# Results for crystals that contain indium, band gaps

Calculated here with G0W0@r2SCAN in VASP: band gaps of 9 crystals that contain indium, one row per crystal. No relaxation was part of these runs. The structures had already been relaxed with r2SCAN. Mean atomic mass comes from the chemical formula, not from the calculations.

| crystal | structure | mean atomic mass (u) | band gap (eV) |
|---|---|---|---|
| HfInAu | half-Heusler | 163 | 0.614 |
| ZrInAu | half-Heusler | 134 | 0.667 |
| NbInPt | half-Heusler | 134 | 1.029 |
| GaIn4Sb2P3 | Imm2 | 87 | 0.479 |
| GaIn4As2P3 | Imm2 | 77 | 0.971 |
| InP | zinc blende | 73 | 1.343 |
| AlIn2AsP2 | Cm | 66 | 1.780 |
| NaInS2 | I-42d | 50 | 3.638 |
| LiInO2 | I4_1/amd | 38 | 3.551 |

Set side by side, band gap and mean atomic mass mostly run against each other, a larger band gap going with a lower mean atomic mass. An exception is ZrInAu against GaIn4Sb2P3. Its band gap is larger (0.667 eV against 0.479 eV), yet its mean atomic mass is higher (134 u against 87 u). Looking down the band gap column, the values run from 0.479 eV for GaIn4Sb2P3 to 3.638 eV for NaInS2.